Films with (11-20) faces that contain titanium: surface energy and mean nearest-neighbour distance

The table lists the surface energy and mean nearest-neighbour distance of 8 films with (11-20) faces that contain titanium, calculated with PET-OMat-S in UPET 0.3.1.

| crystal | crystal structure | film | surface energy (J/m²) | mean nearest-neighbour distance (Å) |
|---|---|---|---|---|
| TiMoC(11-20) | P3m1 | 7.5 Å | 2.991 | 2.05 |
| Ti(11-20) | hcp | 7.3 Å | 1.821 | 2.79 |
| TiCrC2(11-20) | R-3m | 7.3 Å | 2.514 | 1.99 |
| TiTaSi2(11-20) | R-3m | 7.1 Å | 1.760 | 2.51 |
| Ti3NbN4(11-20) | R-3m | 7.4 Å | 2.405 | 2.04 |
| RbTiPBr2(11-20) | P-6m2 | 8.4 Å | -0.136 | 2.67 |
| Ti2Pt2SiGe(11-20) | R3m | 6.2 Å | 1.888 | 2.50 |
| Ti2AlN(11-20) | P6_3/mmc | 6.0 Å | 2.167 | 2.18 |

The highest surface energy is found for TiMoC(11-20), the lowest surface energy for RbTiPBr2(11-20). In most cases the surface energy is lower where the mean nearest-neighbour distance is larger. Compared with TiCrC2(11-20), TiMoC(11-20) has a larger mean nearest-neighbour distance (2.05 Å against 1.99 Å), while its surface energy is higher (2.991 J/m² against 2.514 J/m²).